# Single layers: electron affinity, ionisation energy and minimum direct gap

Below you will find 6 single layers, together with their electron affinity, ionisation energy and minimum direct gap. These numbers were calculated using PySCF and PW91. Note for beginners: the structures were not relaxed with the same method. That step was done beforehand with PBEsol.

| crystal | electron affinity (eV) | ionisation energy (eV) | minimum direct gap (eV) |
|---|---|---|---|
| BiSbTe2S | 4.35 | 5.203 | 1.1 |
| Bi3SbTe6 | 4.36 | 5.240 | 1.2 |
| SrIBr | 2.41 | 7.092 | 4.7 |
| SbAsTe2S | 4.19 | 4.769 | 0.8 |
| HgBiSe2S | 4.61 | 5.324 | 0.9 |
| HgPSe2S | 4.45 | 5.931 | 1.5 |

Of the crystals in the table, SrIBr has the highest ionisation energy, at 7.092 eV, and SbAsTe2S has the lowest, at 4.769 eV. Broadly speaking, where the ionisation energy is higher, the minimum direct gap is larger as well. Compared with BiSbTe2S, HgBiSe2S has the higher ionisation energy (5.324 eV against 5.203 eV), yet its minimum direct gap of 0.9 eV is smaller than the 1.1 eV of BiSbTe2S. If we pick out the 3 crystals that contain tellurium, their average ionisation energy is 5.071 eV. For the others, it is 6.116 eV.